Using GPAW with PBEsol+D3(BJ), the maximum atomic spin moment and maximum gap near the Fermi level were calculated for 8 point defects in crystals that contain oxygen, and the results are collected below. Prior to these calculations, all structures were relaxed using PBEsol.

```
crystal,crystal structure,defect,max. spin moment of an atom (μB),max. gap near the Fermi level (eV)
Si2GeO6,C2,"Ga-doped, cell of 36 atoms",0.092,4.502
SiGe3O8,C2,"In-doped, cell of 48 atoms",0.129,3.399
CdSeO3,Pnma,25% Sb,0.207,2.020
LiAlO2,R-3m,"Pb-doped, −0.75% biaxial strain in the (0001) plane, cell of 28 atoms",0.243,3.156
Mg2SiO4,P-3m1,12.5% N,0.266,3.075
SiO2,P1,6.25% N,0.276,4.140
ZnSnO3,C2/m,8.33% N,0.286,0.272
SnSiO4,C222_1,12.5% P,0.311,1.069
```

As a rule, though not without exception, the crystals with a larger maximum gap near the Fermi level show a smaller maximum atomic spin moment. SiO2 with 6.25% N and CdSeO3 with 25% Sb run against this tendency. The maximum gap near the Fermi level of SiO2 with 6.25% N is larger (4.140 eV against 2.020 eV), yet its maximum atomic spin moment is larger (0.276 μB against 0.207 μB). Averaged over the 5 crystals that contain silicon, the maximum gap near the Fermi level is 3.237 eV. For the remaining crystals the mean is 1.816 eV.